Calculated formation energy and Fermi velocity of crystals that contain arsenic

The table lists the calculated formation energy and Fermi velocity of 8 crystals that contain arsenic, obtained with LAK in VASP. Mean atomic masses are taken from the formulas, not from the calculations.

\begin{tabular}{lrrrr}
\hline
crystal & structure & formation energy (eV/atom) & mean Fermi velocity (×10⁵ m/s) & mean atomic mass (u) \\
\hline
Sc2AsO & R-3m & -2.026 & 4.5 & 45.2 \\
Sc2AsS & R-3m & -1.740 & 6.1 & 49.2 \\
Sc2AsSe & R-3m & -1.586 & 5.4 & 61.0 \\
Sc2AsTe & R-3m & -1.307 & 4.6 & 73.1 \\
ZnAuAs & half-Heusler & 0.075 & 7.8 & 112.4 \\
GaAs & rock salt & 0.091 & 9.0 & 72.3 \\
GaAs & NiAs type & 0.105 & 7.2 & 72.3 \\
AlWAsC & P3m1 & 0.335 & 6.1 & 74.4 \\
\hline
\end{tabular}

- The crystals with a higher mean atomic mass mostly also have a higher formation energy.
- Against this tendency, ZnAuAs has a higher mean atomic mass than GaAs (NiAs type) (112.4 u and 72.3 u) and still a lower formation energy (0.075 eV/atom and 0.105 eV/atom).
- For Sc2AsO -2.026 eV/atom, Sc2AsS -1.740 eV/atom, Sc2AsSe -1.586 eV/atom, Sc2AsTe -1.307 eV/atom, where only one element changes down a group, each step increases the formation energy.
- Among these crystals, AlWAsC has the highest formation energy, at 0.335 eV/atom, and Sc2AsO the lowest formation energy, at -2.026 eV/atom.
- The mean atomic mass of Sc2AsTe (73.1 u) is close to that of GaAs (rock salt) (72.3 u), whereas their formation energy differs clearly, at -1.307 eV/atom and 0.091 eV/atom.